Using the unnamed code and HSE06, we calculated the gap between filled and empty levels and change in volume per atom of 9 lithium-doped crystals, and the table that follows lists them for each crystal.

\begin{tabular}{lrrrr}
\hline
crystal & crystal structure & defect & gap between filled and empty levels (eV) & change in volume (\%) \\
\hline
Ge & P6\_3/mmc & Li-doped, cell of 32 atoms & 0.00 & 0.565 \\
PbTiO3 & P4mm & Li-doped, cell of 30 atoms & 0.00 & 1.918 \\
SrTiO3 & I4/mcm & Li-doped, cell of 40 atoms & 0.00 & 1.146 \\
SiSn6O8 & F-43m & Li-doped, cell of 30 atoms & 0.00 & -4.023 \\
PtS & P4\_2/mmc & Li-doped, cell of 32 atoms & 0.00 & 0.204 \\
B & R-3m & Li-doped, cell of 48 atoms & 0.80 & 0.359 \\
Si3N4 & P31c & Li-doped, cell of 56 atoms & 1.23 & 1.149 \\
BiFeO3 & R3c & Li-doped, cell of 40 atoms & 1.82 & -2.111 \\
GeO2 & P3\_121 & Li-doped, cell of 27 atoms & 1.82 & 4.094 \\
\hline
\end{tabular}

As for the change in volume per atom, the two ends of the range are marked by Li-doped GeO2 with 4.094 % and by Li-doped SiSn6O8 with -4.023 %. If you compare the change in volume per atom with the gap between filled and empty levels, you will not find a consistent pattern in this table.